The table below contains 10 crystals of three elements, together with their band gaps as calculated in Quantum ESPRESSO 7.5 with rev-vdW-DF2. The crystal structures had been relaxed with PBE+D3(BJ) before these calculations. The mean atomic mass is given by the formula of each crystal and does not come from the calculations.

```
crystal    structure  band gap (eV)  mean atomic mass (u)
Re2SeS3           Pm           0.00                 91.26
AlBP2          P-6m2           0.00                 24.93
Hf2Br3Cl3      P-62m           0.00                 87.88
TiMoS4         P-6m2           0.00                 45.34
Zn2PBr          P3m1           0.00                 60.41
HfSnSe4        P-3m1           0.23                102.18
W3MoS8         P-6m2           0.79                 75.33
W3MoSe8         Pmm2           0.80                106.60
ZrPtS4           P-1           0.87                 69.09
TaVO5         P2_1/m           1.79                 44.56
```

Within this table, the band gap and the mean atomic mass appear to be unrelated.